# Results for crystals that contain copper: net spin moment per atom and mean nearest-neighbour distance

For 10 crystals that contain copper, the table gives the net spin moment per atom and mean nearest-neighbour distance. These are calculated values, obtained with PBE in GPAW.

\begin{tabular}{lrrr}
\hline
crystal & structure & net moment per atom (μB) & mean nearest-neighbour distance (Å) \\
\hline
CoCu2SnSe4 & C2 & 0.00 & 2.429 \\
MnCu2 & Pnma & 0.00 & 2.561 \\
RbScCuN2 & P-4m2 & 0.13 & 2.294 \\
Cu3WPb3Sb2O14 & P321 & 0.13 & 1.978 \\
CeCuAgGe2 & I-4m2 & 0.14 & 2.664 \\
Co2Cu3AgSn2 & Amm2 & 0.22 & 2.630 \\
CuClF & half-Heusler & 0.33 & 2.441 \\
CoCu2 & fluorite & 0.59 & 2.400 \\
FeCoCuAu & Pmm2 & 1.16 & 2.526 \\
Co4CuPd & P4/mmm & 1.33 & 2.374 \\
\hline
\end{tabular}

For CoCu2 and Co4CuPd, the mean nearest-neighbour distance hardly differs (2.400 Å against 2.374 Å), whereas the net spin moment per atom does (0.59 μB against 1.33 μB). Knowing the mean nearest-neighbour distance of a crystal here tells you little about its net spin moment per atom. Taking only the 5 crystals that contain cobalt, the mean net spin moment per atom is 0.66 μB. The remaining crystals average 0.15 μB.